We ran WC calculations in Quantum ESPRESSO on 7 crystals that contain titanium, and what you see in the table are the resulting effective hole mass and band gap. We took the structures as relaxed with PBE and then ran the calculations on them. The mean atomic mass is set by the formula alone, and the calculations don't enter into it.

| crystal | structure | hole mass (mₑ) | mean atomic mass (u) | band gap (eV) |
|---|---|---|---|---|
| ZrHfTiPb3O9 | Cm | 0.740 | 72 | 2.75 |
| Hf3TiS8 | P-4m2 | 0.282 | 70 | 0.33 |
| Ba2TiPbO6 | Amm2 | 1.297 | 63 | 0.51 |
| Ba2HfTiO6 | Amm2 | 1.388 | 60 | 2.82 |
| Ba2ZrTiO6 | Amm2 | 1.381 | 51 | 2.76 |
| MgTi2GeO6 | R3 | 6.843 | 29 | 1.72 |
| TiSiC2 | R3m | 1.390 | 25 | 1.23 |

The effective hole mass spans from 0.282 mₑ for Hf3TiS8 up to 6.843 mₑ for MgTi2GeO6. A crystal with a larger effective hole mass here usually has a lower mean atomic mass, though it isn't a strict rule. Not every crystal fits, though. ZrHfTiPb3O9 has an effective hole mass of 0.740 mₑ against 0.282 mₑ for Hf3TiS8, but its mean atomic mass, at 72 u, is higher than the 70 u of Hf3TiS8. Take the 3 crystals that contain hafnium. Their mean effective hole mass is 0.803 mₑ. For the remaining crystals it's 2.728 mₑ. Compare Ba2ZrTiO6 and TiSiC2. Their effective hole mass is nearly the same, 1.381 mₑ and 1.390 mₑ, but their mean atomic mass differs clearly, 51 u against 25 u. So the band gaps here, from WC, are likely smaller than measured ones, as is usual for this method.